In this table you will find 6 films with (110) faces. I computed their work function and density of states near the Fermi level with PBEsol, running Quantum ESPRESSO 7.5. Before these calculations, the structures had been relaxed with another method, namely LDA.

\begin{tabular}{lrrrr}
\hline
crystal & crystal structure & film & work function (eV) & DOS within 0.2 eV of the Fermi level (states/eV per atom) \\
\hline
LaMgSi(110) & I4\_1md & 7.7 Å & 3.4 & 0.7 \\
Hf2Cu(110) & I4/mmm & 11.0 Å & 4.1 & 0.9 \\
Al2CuAg(110) & – & 8 Å, Ag at the surface & 4.4 & 0.4 \\
VN(110) & zinc blende & 13.8 Å & 4.5 & 0.8 \\
Ti2IrRu(110) & – & 9 Å, Ir at the surface & 4.6 & 0.5 \\
TiRu(110) & – & 9 Å, Ru at the surface & 4.7 & 0.7 \\
\hline
\end{tabular}

Of the crystals in the table, TiRu(110) has the largest work function (4.7 eV) and LaMgSi(110) the smallest (3.4 eV). If there is a connection between work function and density of states near the Fermi level in these crystals, the table does not show it clearly.